## Films with (110) faces: minimum direct gap, ionisation energy and electron affinity

Below are 14 films with (110) faces with their minimum direct gap, ionisation energy and electron affinity. All values were calculated with LDA using PySCF. Relaxation of the structures was done first, with PBEsol.

| crystal | crystal structure | film | minimum direct gap (eV) | ionisation energy (eV) | electron affinity (eV) |
|---|---|---|---|---|---|
| Cd2SeS(110) | – | 8 Å, S at the surface | 0.3 | 5.5 | 5.2 |
| Hg2SeS(110) | – | 9 Å, S at the surface | 0.6 | 5.6 | 5.1 |
| HgSe(110) | – | 9 Å, Se at the surface | 0.6 | 5.4 | 4.8 |
| PbTe(110) | rock salt | 11.4 Å | 0.4 | 4.7 | 4.5 |
| GaP(110) | zinc blende | 11.5 Å | 1.7 | 5.4 | 4.4 |
| Hg2TeSe(110) | – | 9 Å, Te at the surface | 0.5 | 4.9 | 4.4 |
| CdSe(110) | zinc blende | 6.5 Å | 1.4 | 5.7 | 4.3 |
| In3As2P(110) | C222_1 | 17.1 Å | 0.8 | 5.0 | 4.2 |
| Pb2TeS(110) | P4/mmm | 12.6 Å | 0.5 | 4.6 | 4.1 |
| AgGaS2(110) | I-42d | 4.0 Å | 2.7 | 6.4 | 4.0 |
| SnSe(110) | rock salt | 4.2 Å | 1.3 | 5.0 | 4.0 |
| InAs(110) | zinc blende | 4.3 Å | 1.6 | 5.2 | 3.7 |
| CsI(110) | rock salt | 5.4 Å | 3.8 | 5.6 | 1.8 |
| CsCl(110) | CsCl type | 8.6 Å | 4.2 | 5.5 | 1.3 |

The largest minimum direct gap in the table belongs to CsCl(110) (4.2 eV), the smallest to Cd2SeS(110) (0.3 eV). As a rule, a larger electron affinity goes with a smaller minimum direct gap, though not in every case. An exception: GaP(110), with electron affinity 4.4 eV, has a minimum direct gap of 1.7 eV, while Pb2TeS(110), with electron affinity 4.1 eV, has 0.5 eV. So GaP(110) has the larger electron affinity, but its minimum direct gap is larger. Mean minimum direct gap: 0.5 eV for the 3 crystals that contain tellurium, 1.7 eV for the rest.